Results for crystals of space group Pn-3m: effective electron mass, mean nearest-neighbour distance and density

The table lists the effective electron mass, mean nearest-neighbour distance and density of 13 crystals of space group Pn-3m, as calculated with PBEsol in Quantum ESPRESSO 7.5.

```
crystal   electron mass (mₑ)  mean nearest-neighbour distance (Å)  density (g/cm³)
Na2O                    0.23                                2.170            1.636
Rb3LiO2                 0.38                                2.783            3.694
Cu2O                    0.96                                1.829            6.306
Sr2ClF3                 0.50                                2.665            3.814
K3LiO2                  0.42                                2.637            2.299
KNa3O2                  0.33                                2.509            2.391
Mg3As2                  0.08                                2.669            3.158
Na3LiO2                 0.37                                2.326            2.313
Mg3P2                   0.31                                2.590            2.093
Cu2S                    0.20                                2.107            4.587
Ba2ClF3                 0.49                                2.832            4.357
Na3LiTe2                0.22                                3.073            3.077
Cu2Se                   0.28                                2.224            5.050
```

The effective electron mass ranges from 0.08 mₑ for Mg3As2 to 0.96 mₑ for Cu2O. No clear relation between the density and the effective electron mass is seen in this table. No monotonic trend in effective electron mass is found down the group in the series Na3LiO2 0.37 mₑ, K3LiO2 0.42 mₑ, Rb3LiO2 0.38 mₑ, in which only one element is varied.